This table brings together 12 crystals of space group P-3m1 and reports their volume per atom and formation energy, which we compute with PET-MAD-S 1.6 in UPET. The calculations play no part in the mean atomic mass, which the formula already gives.

```
crystal     mean atomic mass (u)  volume per atom (Å³)  formation energy (eV/atom)
Cd3Te2Se                   111.9                 26.40                       -0.48
Sn3C                        92.0                 23.73                        0.77
GeSn2Se3                    91.2                 25.70                       -0.31
GaIn2AsP2                   72.7                 20.09                       -0.06
ZrHfN2                      74.4                 11.78                       -1.94
In2AuSb3                   132.0                 26.75                       -0.02
Ba2Ag2BiAs                 129.1                 30.58                       -0.86
SrCaCd4Sb4                 106.4                 29.80                       -0.62
Bi3Se2S                    136.2                 27.12                       -0.13
CuAuSn2                    124.5                 20.72                       -0.07
ZrHfVN3                     60.4                 10.84                       -1.68
Zr2HfCN2                    66.8                 12.37                       -1.72
```

The table shows a tendency for the mean atomic mass to increase along with the volume per atom. GeSn2Se3 and CuAuSn2 run against this trend: GeSn2Se3 has the larger volume per atom (25.70 Å³ against 20.72 Å³), yet its mean atomic mass is lower, 91.2 u against 124.5 u. A mean volume per atom of 11.66 Å³ characterizes the 3 crystals that contain zirconium, while the remaining crystals average 25.65 Å³.